Point defects in crystals that contain hafnium: density of states near the Fermi level and change in volume per atom

The table lists the density of states near the Fermi level and change in volume per atom of 10 point defects in crystals that contain hafnium, calculated with PBEsol in the unnamed plane-wave code.

```json
[
  {"crystal": "Hf5Ge3", "crystal structure": "P6_3/mcm", "defect": "5% Ti", "DOS within 0.4 eV of the Fermi level (states/eV per atom)": 0.51, "change in volume (%)": -0.91},
  {"crystal": "Zr4Hf", "crystal structure": "P-6m2", "defect": "16.7% Y", "DOS within 0.4 eV of the Fermi level (states/eV per atom)": 1.10, "change in volume (%)": 1.11},
  {"crystal": "HfTi4N5", "crystal structure": "R-3m", "defect": "5% O", "DOS within 0.4 eV of the Fermi level (states/eV per atom)": 0.38, "change in volume (%)": 0.10},
  {"crystal": "Hf2TiVSi4", "crystal structure": "Pm", "defect": "Mo-doped, cell of 32 atoms", "DOS within 0.4 eV of the Fermi level (states/eV per atom)": 0.49, "change in volume (%)": 0.24},
  {"crystal": "HfMoCN", "crystal structure": "P3m1", "defect": "Na-doped, cell of 36 atoms", "DOS within 0.4 eV of the Fermi level (states/eV per atom)": 0.33, "change in volume (%)": -0.27},
  {"crystal": "HfTi7Si8", "crystal structure": "Pm", "defect": "3.12% Al", "DOS within 0.4 eV of the Fermi level (states/eV per atom)": 0.40, "change in volume (%)": 0.40},
  {"crystal": "Hf2Ta3C5", "crystal structure": "R-3m", "defect": "20% N", "DOS within 0.4 eV of the Fermi level (states/eV per atom)": 0.27, "change in volume (%)": -0.90},
  {"crystal": "HfC", "crystal structure": "rock salt", "defect": "Na-doped, cell of 32 atoms", "DOS within 0.4 eV of the Fermi level (states/eV per atom)": 0.26, "change in volume (%)": 0.68},
  {"crystal": "ZrHfTi2Si4", "crystal structure": "P-1", "defect": "Ge-doped, cell of 32 atoms", "DOS within 0.4 eV of the Fermi level (states/eV per atom)": 0.36, "change in volume (%)": 0.41},
  {"crystal": "ZrHfSbAs", "crystal structure": "P6_3mc", "defect": "Ta-doped, cell of 32 atoms", "DOS within 0.4 eV of the Fermi level (states/eV per atom)": 0.29, "change in volume (%)": -0.78}
]
```

A clear trend of the change in volume per atom with the density of states near the Fermi level is not found for these crystals. Of all crystals in the table, Zr4Hf with 16.7% Y has the largest change in volume per atom, at 1.11 %. Hf5Ge3 with 5% Ti has the smallest, at −0.91 %.